Crystals that contain aluminium: mean nearest-neighbour distance and band gap

Below are mean nearest-neighbour distance and band gap for 9 crystals that contain aluminium, as obtained from calculations with r2SCAN+D3(BJ) in GPAW. The mean atomic mass is not a calculated result. It follows from the chemical formula. Limitation: calculations like these say nothing about whether every crystal listed can be made. Several exist only on paper.

```
crystal            mean nearest-neighbour distance (Å)  band gap (eV)  mean atomic mass (u)
Al2PN (P3m1)                                    2.0191           0.00                  24.7
AlBAs2 (Pmm2)                                   2.0639           0.57                  46.9
AlGaSbAs (R3m)                                  2.5023           0.86                  73.3
AlGaTlP3 (P3m1)                                 2.3939           0.97                  65.7
AlSb (wurtzite)                                 2.6566           1.43                  74.4
AlGa3As2P2 (Cmm2)                               2.3895           1.62                  56.0
Al4AsP3 (P3m1)                                  2.3773           2.03                  34.5
AlB7N8 (P-6m2)                                  1.5030           2.94                  13.4
AlCl3 (R-3)                                     2.3211           6.02                  33.3
```

Where the mean nearest-neighbour distance is larger, the mean atomic mass is usually higher too. Al4AsP3 and AlBAs2 do not follow this tendency. Al4AsP3 has the larger mean nearest-neighbour distance (2.3773 Å against 2.0639 Å), but its mean atomic mass is lower (34.5 u against 46.9 u).

The mean nearest-neighbour distance ranges from 1.5030 Å for AlB7N8 to 2.6566 Å for AlSb. AlGaTlP3 and Al4AsP3 are nearly matched in mean nearest-neighbour distance, at 2.3939 Å and 2.3773 Å. Their mean atomic mass values, 65.7 u and 34.5 u, are not.